Computed change in volume per atom and distance to the site's neighbours across point defects in crystals that contain beryllium

This table covers 8 point defects in crystals that contain beryllium. It shows change in volume per atom and distance to the site's neighbours. Each value is a PET-OMat-S result from UPET 0.3.1.

| crystal | crystal structure | defect | change in volume (%) | mean distance to neighbours (Å) |
|---|---|---|---|---|
| LiBeCuIr | F-43m | 25% Ni | -1.71 | 2.392 |
| Mg2Zn2BeS5 | R3m | Sb-doped, cell of 40 atoms | 2.44 | 2.483 |
| BeCdHgSe3 | P3m1 | Ga-doped, cell of 24 atoms | -1.70 | 2.480 |
| BeSnAs2 | I-42d | Ge-doped, cell of 32 atoms | -1.32 | 2.513 |
| BeO | P4_2/mnm | 12.5% N | 1.66 | 1.696 |
| BeSe | zinc blende | Au-doped, cell of 54 atoms | 2.00 | 2.520 |
| BeTe | zinc blende | As-doped, cell of 54 atoms | 1.99 | 2.772 |
| Be4CdAu3 | R3 | 12.5% Zn | 3.91 | 2.859 |

Compare the two ends. Be4CdAu3 with 12.5% Zn shows the largest distance to the site's neighbours, 2.859 Å. BeO with 12.5% N shows the smallest distance to the site's neighbours, 1.696 Å. Look at change in volume per atom and distance to the site's neighbours side by side. A larger change in volume per atom usually comes with a larger distance to the site's neighbours. Take Sb-doped Mg2Zn2BeS5 and As-doped BeTe. Sb-doped Mg2Zn2BeS5 has the larger change in volume per atom, 2.44 % against 1.99 %. But its distance to the site's neighbours is smaller, 2.483 Å against 2.772 Å.